## Computed mean nearest-neighbour distance and net spin moment per atom for crystals of space group Immm

For 7 crystals of space group Immm, the mean nearest-neighbour distance and net spin moment per atom come from calculations with r2SCAN in VASP 6.6.1. The table collects them. The mean atomic mass column is not computed. It is fixed by the chemical formula.

```
crystal	mean nearest-neighbour distance (Å)	mean atomic mass (u)	net moment per atom (μB)
RuGe3O8	1.895	37	0.2
NbVSn2O8	1.995	42	0.2
TiV3O8	1.915	27	0.2
Nb3VO8	2.000	38	0.3
Mo3PbO8	2.000	52	0.3
CrGe2SeS2	2.633	57	0.7
Sr3Mn2O5	2.135	45	0.7
```

CrGe2SeS2 has the largest mean nearest-neighbour distance in the table, 2.633 Å. RuGe3O8 has the smallest, 1.895 Å. The net spin moment per atom and the mean nearest-neighbour distance tend to rise together. A larger net spin moment per atom usually comes with a larger mean nearest-neighbour distance.